This table holds calculated Poisson's ratio, formation energy and Young's modulus for 16 crystals that contain zirconium. The method was MACE-MPA-0+D3(BJ), run in MACE.

```
crystal             Poisson's ratio  formation energy (eV/atom)  Young's modulus (GPa)
Zr3Hf3Si2O16 (C2)            0.4175                       -3.50                    108
ZrPbBi2O6 (R3)               0.3896                       -1.98                     50
ZrGeO4 (P4/nbm)              0.3528                       -2.73                    200
NaLaZr2O6 (P4/mmm)           0.3225                       -3.31                    183
ZrHfSiGeO8 (I-4)             0.3159                       -3.07                    249
ZrPtSe2S2 (Pm)               0.3099                       -0.88                     56
BaZr2PbO6 (Fm-3m)            0.2804                       -3.03                    214
Zr5SeS9 (P3m1)               0.2786                       -1.61                     60
ZrHfCl8 (P2)                 0.2707                       -2.04                     19
ZrSnSe2S2 (Pm)               0.2682                       -0.95                     56
Mg4ZrSnO8 (P2/m)             0.2651                       -2.79                    201
Zr2SeS3 (Cm)                 0.2546                       -1.57                     58
Sr2ZrTiO6 (P4/m)             0.2473                       -3.41                    248
ZrSn2Se3S3 (Cm)              0.2464                       -0.78                     45
Zr2Se3S (Cm)                 0.2188                       -1.43                     59
ZrHf4Se10 (C2/m)             0.1762                       -1.37                     59
```

The formation energy is highest for ZrSn2Se3S3 and lowest for Zr3Hf3Si2O16. The values are -0.78 eV/atom and -3.50 eV/atom. Where the formation energy is higher, the Young's modulus is mostly lower. Check ZrHf4Se10 and ZrHfCl8 for yourself. ZrHf4Se10 has the higher formation energy (-1.37 eV/atom, against -2.04 eV/atom for ZrHfCl8), yet its Young's modulus (59 GPa) is higher than that of ZrHfCl8 (19 GPa).